Computed elastic constant C11, mean nearest-neighbour distance, longitudinal speed of sound and elastic constant C13 across crystals that contain magnesium

We report the elastic constant C11, mean nearest-neighbour distance, longitudinal speed of sound and elastic constant C13 of 8 crystals that contain magnesium, calculated at the PET-OMAD-S+D3(BJ) level with UPET.

```
crystal,C11 (GPa),mean nearest-neighbour distance (Å),longitudinal speed of sound (km/s),C13 (GPa)
Mg4AsBr3Cl2 (P-62m),47,2.5401,3.9,11.95
Mg5Te3Se2 (I-4m2),61,2.6365,3.9,38.33
MgZnSe2 (P6_3mc),83,2.4466,4.3,39.27
Mg4CdS5 (I-4m2),88,2.4288,5.5,54.76
MgSnN2 (I-42d),174,2.0666,6.4,112.69
Mg2SiSnN4 (I-4),225,1.8746,7.4,139.14
MgGeN2 (I-42d),249,1.9135,7.6,139.10
Mg4Si3SnN8 (P3m1),272,1.8189,8.2,83.44
```

We find the lowest elastic constant C11 for Mg4AsBr3Cl2, 47 GPa, and the highest for Mg4Si3SnN8, 272 GPa. Where the elastic constant C11 is higher, the longitudinal speed of sound is usually higher too. Among the 4 crystals that contain nitrogen, the mean elastic constant C11 is 230 GPa. For all others it is 70 GPa.